**Films that contain aluminium: mean nearest-neighbour distance, ionisation energy and minimum direct gap**

I calculated the mean nearest-neighbour distance, ionisation energy and minimum direct gap of 13 films that contain aluminium with PBE, using VASP 6.6.1, and put the results in the table below.

```
crystal             crystal structure                     film  mean nearest-neighbour distance (Å)  ionisation energy (eV)  minimum direct gap (eV)
AlBN2(010)                         Cm                    8.2 Å                               1.5715                   4.754                      2.1
Y2Al2SO5(11-20)                     –   11 Å, S at the surface                               1.9944                   7.381                      3.3
Al5P4N(100)                      Imm2                    3.7 Å                               2.1092                   5.938                      2.5
GaAlP2(11-20)                     R3m                    3.9 Å                               2.3017                   5.822                      2.2
Al3As2P(010)                     Imm2                   12.0 Å                               2.4078                   5.412                      1.6
Al2Ga2InAs5(11-20)                R3m                    4.1 Å                               2.4477                   5.353                      1.8
Al3Ga2As5(11-20)                  R3m                    8.1 Å                               2.4627                   5.194                      1.5
Al2GaAs3(100)                       –  10 Å, As at the surface                               2.4675                   5.200                      1.2
AlAs(110)                 zinc blende                   22.3 Å                               2.4712                   5.313                      1.6
Al3Ga2Sb2As3(010)                  Cm                    6.3 Å                               2.5191                   5.042                      0.4
AlIn4As3P2(11-20)                 R3m                    8.5 Å                               2.5433                   5.121                      1.1
Al4InSb5(11-20)                   R3m                    4.5 Å                               2.6665                   5.063                      1.5
Al2GaIn2Sb5(100)                 Imm2                    6.8 Å                               2.7258                   4.766                      0.5
```

The minimum direct gap and the mean nearest-neighbour distance run against each other fairly well: a larger minimum direct gap mostly means a smaller mean nearest-neighbour distance, with some exceptions. One case that doesn't fit is Al5P4N(100) compared with AlBN2(010). The minimum direct gap of Al5P4N(100) is 2.5 eV and that of AlBN2(010) is 2.1 eV, but the mean nearest-neighbour distance of Al5P4N(100) (2.1092 Å) is larger than the 1.5715 Å of AlBN2(010). AlAs(110) and Al3Ga2As5(11-20) break the trend as well. AlAs(110) has the larger minimum direct gap of the two (1.6 eV vs. 1.5 eV), but its mean nearest-neighbour distance of 2.4712 Å is larger than the 2.4627 Å I get for Al3Ga2As5(11-20). The mean nearest-neighbour distance ranges from 1.5715 Å for AlBN2(010) up to 2.7258 Å for Al2GaIn2Sb5(100).